Here we give the elastic constant C33, Young's modulus and volume per atom for 17 crystals of three elements. These are calculated values, obtained with r2SCAN in VASP 6.6.1.

| crystal | structure | C33 (GPa) | Young's modulus (GPa) | volume per atom (Å³) |
|---|---|---|---|---|
| Cu2HgCl4 | I-42m | 23.7 | 8.20 | 23.95 |
| TlAgS2 | I-42d | 63.5 | 36.24 | 25.68 |
| InAgSe2 | I-42d | 60.5 | 37.51 | 28.07 |
| GaPO4 | I-4 | 62.2 | 48.77 | 14.95 |
| CaCN2 | R-3m | 221.4 | 55.13 | 14.56 |
| InSbTe2 | R-3m | 45.2 | 57.48 | 32.09 |
| InAlSb2 | P3m1 | 104.8 | 67.87 | 32.25 |
| MgHgO2 | R-3m | 438.2 | 78.30 | 13.36 |
| GeSnS2 | P4/mmm | 156.8 | 89.28 | 22.20 |
| Mg2GeO4 | I-42d | 150.0 | 106.76 | 12.16 |
| ThNCl | P4/nmm | 104.1 | 115.14 | 19.52 |
| AlGa2As3 | P3m1 | 156.7 | 117.56 | 22.81 |
| La2PN | P4/mmm | 192.8 | 142.23 | 23.60 |
| Al2PN | R3m | 302.0 | 172.87 | 14.98 |
| Si2PbC3 | P6_3mc | 435.4 | 298.43 | 12.76 |
| Zr2CO | P4/mmm | 523.9 | 348.35 | 12.50 |
| TiNbB4 | P6/mmm | 466.4 | 575.47 | 8.87 |

In this set, a higher elastic constant C33 generally comes with a higher Young's modulus, although the relation is not strict. CaCN2 goes against the trend when set beside ThNCl. Its elastic constant C33 is higher, 221.4 GPa against 104.1 GPa, while its Young's modulus is lower, 55.13 GPa against 115.14 GPa. The same kind of exception appears for MgHgO2 and AlGa2As3. With 438.2 GPa, MgHgO2 has a higher elastic constant C33 than AlGa2As3, which has 156.7 GPa. Even so, the Young's modulus of MgHgO2 (78.30 GPa) is lower than that of AlGa2As3 (117.56 GPa). The Young's modulus ranges from 8.20 GPa for Cu2HgCl4 to 575.47 GPa for TiNbB4.